### Point defects in crystals that contain nitrogen: distance to the site's neighbours, change in volume per atom and maximum atomic spin moment

For 6 point defects in crystals that contain nitrogen, the distance to the site's neighbours, change in volume per atom and maximum atomic spin moment listed here come from calculations with PBE, carried out in Quantum ESPRESSO.

```
crystal   crystal structure                      defect  mean distance to neighbours (Å)  change in volume (%)  max. spin moment of an atom (μB)
SiGeN2O                  Cm   C-doped, cell of 30 atoms                            1.874                  0.96                               0.4
Hf3Si3N8                 R3                     6.25% C                            1.912                  1.22                               0.4
Si2GeN4               I-42d   C-doped, cell of 28 atoms                            1.862                  1.15                               0.4
Si3N4                 I-43d                    16.7% Al                            1.850                  3.20                               0.1
Si3Ge3N8                 C2  Al-doped, cell of 28 atoms                            1.891                  1.57                               0.1
TiMoN2                 P3m1                       25% P                            2.461                 10.86                               0.0
```

At one end of the range stands TiMoN2 with 25% P, whose change in volume per atom of 10.86 % is the largest here. At the other end is C-doped SiGeN2O, with 0.96 %. There is a general trend linking the two properties. Crystals whose change in volume per atom is larger mostly have a maximum atomic spin moment that is smaller.